Calculated volume per atom, formation energy and density of crystals that contain copper

For 10 crystals that contain copper, volume per atom, formation energy and density were calculated with MACE 0.3.16 at the MACE-MPA-0 level, and the results are collected below.

```
crystal            volume per atom (Å³)  formation energy (eV/atom)  density (g/cm³)
CuAgRhRu (F-43m)                   14.7                      0.5552             10.6
CuRu (P3m1)                        13.1                      0.2223             10.4
Fe3Co2Cu7 (P-4m2)                  11.9                      0.1479              8.5
Fe3Cu5 (P4mm)                      12.0                      0.1036              8.4
Al2CuRh (P4/mmm)                   13.3                     −0.6575              6.9
Cd5CuO6 (P31m)                     16.1                     −1.0147              6.2
Al2CoCu (Pmn2_1)                   12.5                     −0.3358              5.9
ScCuTe2 (P3m1)                     26.3                     −0.7867              5.7
SrCuSO (Cmcm)                      19.3                     −1.4128              4.3
Cu4SeSO10 (Cm)                     13.0                     −0.8967              4.2
```

Among these crystals, CuAgRhRu has the highest density (10.6 g/cm³) and Cu4SeSO10 the lowest (4.2 g/cm³). Where the formation energy is higher, the density is usually higher too. The trend does not hold for ScCuTe2 and Cd5CuO6. Although ScCuTe2 has the higher formation energy (−0.7867 eV/atom against −1.0147 eV/atom), its density is lower: 5.7 g/cm³ against 6.2 g/cm³. The 3 crystals that contain oxygen have a mean density of 4.9 g/cm³, and the others one of 8.1 g/cm³.